Here 14 sheets that contain selenium appear with their mean nearest-neighbour distance, ionisation energy and electron affinity, each computed with PBEsol using GPAW.

<table>
<tr><th>crystal</th><th>mean nearest-neighbour distance (Å)</th><th>ionisation energy (eV)</th><th>electron affinity (eV)</th></tr>
<tr><td>SnPbSeS</td><td>2.65</td><td>4.24</td><td>3.2</td></tr>
<tr><td>WSeC</td><td>2.01</td><td>4.27</td><td>4.2</td></tr>
<tr><td>Pb4SeS3</td><td>2.69</td><td>4.38</td><td>3.0</td></tr>
<tr><td>PtSnTeSeS2</td><td>2.50</td><td>4.96</td><td>4.7</td></tr>
<tr><td>MnBi2Se4</td><td>2.77</td><td>5.09</td><td>4.6</td></tr>
<tr><td>Ga3Te2Se</td><td>2.51</td><td>5.14</td><td>3.6</td></tr>
<tr><td>HfSe3</td><td>2.55</td><td>5.18</td><td>5.0</td></tr>
<tr><td>Bi2Sb2TeSe5</td><td>2.86</td><td>5.60</td><td>5.0</td></tr>
<tr><td>Hf3SnSe7S</td><td>2.62</td><td>5.72</td><td>5.6</td></tr>
<tr><td>Zr3TeSeS4</td><td>2.59</td><td>5.73</td><td>5.2</td></tr>
<tr><td>Hf2SnSe3S3</td><td>2.58</td><td>5.91</td><td>5.5</td></tr>
<tr><td>GeSn2Se4S2</td><td>2.54</td><td>5.94</td><td>5.5</td></tr>
<tr><td>NbHgSeS2</td><td>2.33</td><td>5.99</td><td>4.6</td></tr>
<tr><td>HfSnSeS3</td><td>2.57</td><td>6.26</td><td>6.2</td></tr>
</table>

Bi2Sb2TeSe5 has the largest mean nearest-neighbour distance in the table, 2.86 Å, and WSeC the smallest, 2.01 Å. Across these crystals, the ionisation energy does not follow the mean nearest-neighbour distance in any clear way. HfSe3 and HfSnSeS3 have nearly the same mean nearest-neighbour distance (2.55 Å and 2.57 Å) but clearly different ionisation energies (5.18 eV and 6.26 eV).